Below are 7 crystals that contain beryllium. Their volume per atom and density come from calculations with SevenNet-l3i5+D3(BJ) in SevenNet. The mean atomic mass follows from the formula alone. It is not a result of the calculations.

\begin{tabular}{lrrr}
\hline
crystal & volume per atom (Å³) & density (g/cm³) & mean atomic mass (u) \\
\hline
BeF2 (P6\_222) & 12.30 & 2.12 & 15.67 \\
BeF2 (P3\_121) & 10.95 & 2.38 & 15.67 \\
KBe2BO3F2 (R-3c) & 11.81 & 2.41 & 17.10 \\
BeO (wurtzite) & 6.82 & 3.04 & 12.51 \\
BeBr2 (Ibam) & 25.67 & 3.64 & 56.27 \\
BeSe (wurtzite) & 16.61 & 4.40 & 43.99 \\
BeCdHgTe3 (P3m1) & 30.50 & 6.40 & 117.47 \\
\hline
\end{tabular}

Crystals with a higher density mostly have a higher mean atomic mass as well. This is a trend, not a strict rule. An exception is BeO. Its density is higher than that of BeF2 (P6_222), at 3.04 g/cm³ against 2.12 g/cm³. Its mean atomic mass is lower, though, at 12.51 u against 15.67 u.

BeF2 (P6_222) is less dense than BeO even with heavier atoms. Its volume per atom is larger. It is 12.30 Å³ for BeF2 (P6_222) and 6.82 Å³ for BeO. We split the table into two groups. The 3 crystals that contain fluorine have a mean density of 2.30 g/cm³. The others average 4.37 g/cm³.